Computed minimum direct gaps for a set of crystals that contain lithium

Listed below are the minimum direct gaps of 14 crystals that contain lithium, as obtained from calculations at the evGW0@r2SCAN level with VASP 6.6.1. All structures were first relaxed using r2SCAN, and the present calculations were performed on these relaxed structures. The column for mean atomic mass is derived from the chemical formulae rather than from the calculations.

| crystal | mean atomic mass (u) | minimum direct gap (eV) |
|---|---|---|
| LiInSe2 (I-42d) | 69.9 | 3.129 |
| LiInO2 (I4_1/amd) | 38.4 | 4.310 |
| Li3PS4 (I-42m) | 22.5 | 5.180 |
| LiAlO2 (I4_1/amd) | 16.5 | 9.772 |
| LiScO2 (I4_1/amd) | 21.0 | 6.857 |
| Li4SiGeS6 (P1) | 26.7 | 5.041 |
| Li2ZrF6 (P-31m) | 24.3 | 11.898 |
| LiIrS2 (P-3m1) | 65.8 | 2.197 |
| Li2HfF6 (P-31m) | 34.0 | 12.672 |
| LiInS2 (I-42d) | 46.5 | 3.975 |
| LiGaSe2 (I-42d) | 58.7 | 3.908 |
| Li2SnF6 (P321) | 27.4 | 10.735 |
| LiGaO2 (I4_1/amd) | 27.2 | 6.350 |
| LiTaO3 (R3c) | 47.2 | 5.946 |

The minimum direct gap ranges from 2.197 eV for LiIrS2 to 12.672 eV for Li2HfF6. An inverse relation between minimum direct gap and mean atomic mass is apparent. Crystals whose minimum direct gap is larger generally have a lower mean atomic mass, though not in every case. An exception is Li2HfF6. Its minimum direct gap (12.672 eV) is larger than that of Li3PS4 (5.180 eV), yet its mean atomic mass, 34.0 u, is higher than the 22.5 u of Li3PS4. In the sequence LiAlO2 9.772 eV, LiGaO2 6.350 eV, LiInO2 4.310 eV, only one element changes, descending one group of the periodic table, and each step lowers the minimum direct gap. Of the crystals in the table, 3 contain fluorine. Their minimum direct gap averages 11.768 eV, against 5.151 eV for the others.